### Calculated bulk modulus, lattice parameter b and maximum zone-centre phonon frequency without LO shift for crystals of space group Pm

The values in the table were obtained from Stillinger-Weber calculations in LAMMPS and cover the bulk modulus, lattice parameter b and maximum zone-centre phonon frequency without LO shift of 10 crystals of space group Pm.

| crystal | bulk modulus (GPa) | b (Å) | max. phonon at Γ, no LO shift (cm⁻¹) |
|---|---|---|---|
| ZnCd2HgTe4 | 45.2 | 4.508 | 256 |
| Zn5CdHg2Te8 | 50.4 | 4.406 | 271 |
| Zn2Hg2Te3Se | 51.8 | 4.371 | 282 |
| ZnCd2HgSe4 | 56.6 | 4.217 | 304 |
| Hg4Se3S | 55.4 | 4.258 | 332 |
| Cd6Te3Se2S | 48.0 | 4.388 | 347 |
| ZnCd2HgS4 | 65.5 | 4.059 | 425 |
| Zn2Cd2SeS3 | 69.9 | 4.021 | 434 |
| Zn3HgSeS3 | 75.4 | 3.920 | 449 |
| Zn3CdSeS3 | 76.6 | 3.962 | 452 |

Zn3CdSeS3 gave the highest maximum zone-centre phonon frequency without LO shift of all the crystals listed (452 cm⁻¹), and ZnCd2HgTe4 gave the lowest maximum zone-centre phonon frequency without LO shift (256 cm⁻¹). A higher maximum zone-centre phonon frequency without LO shift tended to go with a smaller lattice parameter b in this set. Comparing Cd6Te3Se2S with ZnCd2HgSe4 went against the tendency: the maximum zone-centre phonon frequency without LO shift of Cd6Te3Se2S was higher (347 cm⁻¹ against 304 cm⁻¹), yet its lattice parameter b was larger (4.388 Å against 4.217 Å). For ZnCd2HgS4 425 cm⁻¹, ZnCd2HgSe4 304 cm⁻¹, ZnCd2HgTe4 256 cm⁻¹, which differed only in one element taken from further down the same group, the maximum zone-centre phonon frequency without LO shift fell at each step. A mean maximum zone-centre phonon frequency without LO shift of 406 cm⁻¹ was found for the 6 crystals that contain sulfur, and one of 278 cm⁻¹ for all others.